**Calculated mean nearest-neighbour distance and density for crystals that contain silicon**

Using SIESTA 5.4.2 with PBEsol, the mean nearest-neighbour distance and density were calculated for 7 crystals that contain silicon. The table below shows what came out. The mean atomic mass is not a result of the calculations. It follows directly from the chemical formula.

```
crystal               mean atomic mass (u)  mean nearest-neighbour distance (Å)  density (g/cm³)
HfWSi4Sn2O16 (P-4m2)                  40.3                               1.7214              6.2
Si2GeC (P-4m2)                        35.2                               2.0647              3.9
CoNi2PdSi4 (Pm)                       49.4                               2.2934              6.6
SiGeO4 (I4_1md)                       27.5                               1.7983              5.2
Au3Si (Fm-3m)                        154.7                               2.8038             15.1
Si8GeC (R3m)                          30.9                               2.2261              2.8
SiPb (I-4m2)                         117.6                               2.8851              8.1
```

- The mean nearest-neighbour distance and the mean atomic mass tend to go together here. In most cases, a crystal whose mean nearest-neighbour distance is larger also has a mean atomic mass that is higher, although there can be exceptions.
- We can see an exception when we compare Si8GeC with HfWSi4Sn2O16. Si8GeC has the larger mean nearest-neighbour distance (2.2261 Å against 1.7214 Å), and yet its mean atomic mass of 30.9 u is lower than the 40.3 u of HfWSi4Sn2O16.
- Of all the crystals in the table, SiPb has the largest mean nearest-neighbour distance, at 2.8851 Å, and HfWSi4Sn2O16 has the smallest mean nearest-neighbour distance, at 1.7214 Å.